**Defect formation energy and maximum atomic spin moment across point defects in crystals that contain oxygen**

The table below lists the defect formation energy and maximum atomic spin moment of 6 point defects in crystals that contain oxygen. All values were calculated with LDA in CP2K.

```
crystal   crystal structure                                               defect  defect formation energy (eV)  max. spin moment of an atom (μB)
SiGeN2O                  Cm  N vacancy (next to 2 Ge and 1 Si), cell of 29 atoms                         4.491                              0.31
TiSi2O6                C222                         Ti vacancy, cell of 35 atoms                        17.575                              0.91
ScZnAlO4               Imma                  Zn-on-Sc antisite, cell of 28 atoms                         7.005                              0.14
LaIO                 P4/nmm                          I vacancy, cell of 23 atoms                         4.128                              0.22
Mn2O3                  Ia-3                     H interstitial, cell of 41 atoms                         1.505                              3.97
TiO2                  Fd-3m                         Ti vacancy, cell of 23 atoms                         8.534                              0.89
```

The maximum atomic spin moment does not follow the defect formation energy in any evident way. The maximum atomic spin moment ranges from 0.14 μB for the Zn-on-Sc antisite in ScZnAlO4 to 3.97 μB for the H interstitial in Mn2O3. Only neutral defects are considered. The energies assume that atoms are exchanged with the pure elements.